Computed densities of states near the Fermi level of crystals of three elements

This table holds calculated densities of states near the Fermi level for 10 crystals of three elements. The calculations used TPSS and were run in VASP. The geometries come from a prior relaxation carried out with PBEsol. The mean atomic mass column is derived from the formulas, not from the calculations.

| crystal | structure | DOS within 0.2 eV of the Fermi level (states/eV per atom) | mean atomic mass (u) |
|---|---|---|---|
| YNbMo4 | F-43m | 0.55 | 94 |
| Cr4CN3 | Cmmm | 0.74 | 33 |
| NbCrP8 | C2 | 0.27 | 39 |
| Zr2Hf2N3 | R3m | 0.64 | 83 |
| Si4Ge5Sn | R3m | 0.06 | 59 |
| TiBiO3 | R3m | 0.59 | 61 |
| AlGaBi2 | P-4m2 | 0.31 | 129 |
| Ge3Pb4C | Amm2 | 0.26 | 132 |
| YbInAu2 | Heusler | 0.37 | 170 |
| LuWAs3 | R-3c | 0.61 | 117 |

I see no clear connection between the density of states near the Fermi level and the mean atomic mass of these crystals. The highest density of states near the Fermi level in the table belongs to Cr4CN3 (0.74 states/eV per atom), the lowest to Si4Ge5Sn (0.06 states/eV per atom).